The table below gives the minimum direct gaps of 19 crystals that contain oxygen, calculated with r2SCAN in VASP. Keep in mind that the structures were not relaxed with the same method: the relaxation was done with PBE. One column is not a result of the calculations at all: the mean atomic mass is given by the formula.

```
crystal,structure,mean atomic mass (u),minimum direct gap (eV)
ScPO4,I-4,23.32,5.77
Sc3AlO6,R3,25.78,5.00
Mg4ScNbO8,I-4,25.93,4.05
MgAl4CdO8,F-43m,26.62,4.12
ZrSiO4,Cmmm,30.55,1.93
Si2GeSnO8,P2/m,31.29,2.85
Ga2SiGeO7,Cm,32.01,3.12
NaNbO3,R3m,32.78,3.84
MgZnGe2O6,Pmc2_1,33.09,2.86
Y2SiGeO7,Pm,35.50,4.77
TiSnO4,Cmmm,38.43,2.03
In2AsPO8,C2,38.63,2.98
ZrO2,P4_2/nmc,41.07,4.66
ZrHfGe2O8,I-4,45.25,4.65
ScNbSn2O6,Amm2,47.13,2.78
TaNbAg2O6,C2,58.56,1.81
Ba2ScTaO6,Amm2,59.66,2.11
BaHfO2F2,R3m,64.30,5.03
TaBiO4,I4_1/a,75.65,4.00
```

For this set of crystals, mean atomic mass and minimum direct gap appear to be unrelated.

A word of caution: whether all of these crystals can be made is not something these calculations reveal. Some exist only on paper.